Mean nearest-neighbour distance and surface energy of films with (001) faces

The table below lists the mean nearest-neighbour distance and surface energy of 15 films with (001) faces, all calculated with PET-OMat-S in UPET.

| crystal | crystal structure | film | mean nearest-neighbour distance (Å) | surface energy (J/m²) |
|---|---|---|---|---|
| BaCl2(001) | Pnma | 4.7 Å | 3.0706 | 0.1 |
| LaP(001) | rock salt | 9.1 Å | 2.9564 | 0.6 |
| Al(001) | fcc | 6.0 Å | 2.8533 | 0.9 |
| CdSb4(001) | P2_1/c | 4.5 Å | 2.8295 | 0.2 |
| PtBi2(001) | Pa-3 | 13.4 Å | 2.7841 | 0.4 |
| GeTe(001) | P4/nmm | 4.4 Å | 2.7808 | 0.1 |
| TiAl4(001) | Immm | 21.1 Å | 2.7654 | 1.4 |
| FeNi(001) | Pmma | 12.9 Å | 2.4655 | 2.1 |
| Fe(001) | fcc | 5.1 Å | 2.4444 | 2.5 |
| AlNi(001) | Pmmn | 10.2 Å | 2.4334 | 1.2 |
| MnFeGe2(001) | P2_1 | 4.7 Å | 2.3862 | 1.0 |
| MnSi(001) | P2_13 | 8.9 Å | 2.3369 | 2.1 |
| Zr4HfN5(001) | I4/m | 6.8 Å | 2.2351 | 1.2 |
| Ti2VC3(001) | Immm | 9.0 Å | 2.0556 | 3.2 |
| FeB(001) | Pnma | 9.9 Å | 1.9288 | 2.8 |

Crystals with a larger mean nearest-neighbour distance tend to have a lower surface energy, though there are exceptions. Exceptions exist. For Fe(001), the mean nearest-neighbour distance is 2.4444 Å and the surface energy 2.5 J/m², for Zr4HfN5(001) they are 2.2351 Å and 1.2 J/m², so the mean nearest-neighbour distance of Fe(001) is larger while its surface energy is higher. The mean nearest-neighbour distance of GeTe(001) is 2.7808 Å, almost the same as the 2.7654 Å of TiAl4(001). Their surface energy values are clearly apart, though, at 0.1 J/m² and 1.4 J/m².